# Table of density and volume per atom for crystals of space group Cm

For 13 crystals of space group Cm, the table gives density and volume per atom as calculated with PBEsol+D3(BJ) in SIESTA. The mean atomic mass follows directly from each formula.

| crystal | mean atomic mass (u) | density (g/cm³) | volume per atom (Å³) |
|---|---|---|---|
| AlIn4BAs5P | 75.22 | 5.29 | 23.609 |
| Ga2SeS | 62.62 | 4.72 | 22.041 |
| MgZnO2 | 30.42 | 4.31 | 11.713 |
| CdHg2S3 | 101.63 | 6.97 | 24.208 |
| SiGeN2O | 28.95 | 3.87 | 12.431 |
| Bi3SbTe6 | 151.43 | 7.87 | 31.965 |
| GaIn4Sb2P3 | 86.54 | 5.30 | 27.109 |
| AlGa6As5N2 | 60.57 | 5.40 | 18.614 |
| Al5Sb2As3 | 60.32 | 4.01 | 24.951 |
| Bi4AsTeSe3Br | 135.53 | 7.89 | 28.538 |
| In5Sb2As3 | 104.24 | 5.73 | 30.211 |
| Mg2ZnCdSe4 | 67.79 | 4.44 | 25.349 |
| SnSeS | 76.58 | 5.54 | 22.946 |

Volume per atom and mean atomic mass tend to rise together, with a larger volume per atom mostly paired with a higher mean atomic mass. Against this tendency, Al5Sb2As3 has a larger volume per atom than SnSeS (24.951 Å³ against 22.946 Å³) and yet a lower mean atomic mass (60.32 u against 76.58 u). The 4 crystals that contain antimony have a mean volume per atom of 28.559 Å³, the others one of 21.050 Å³.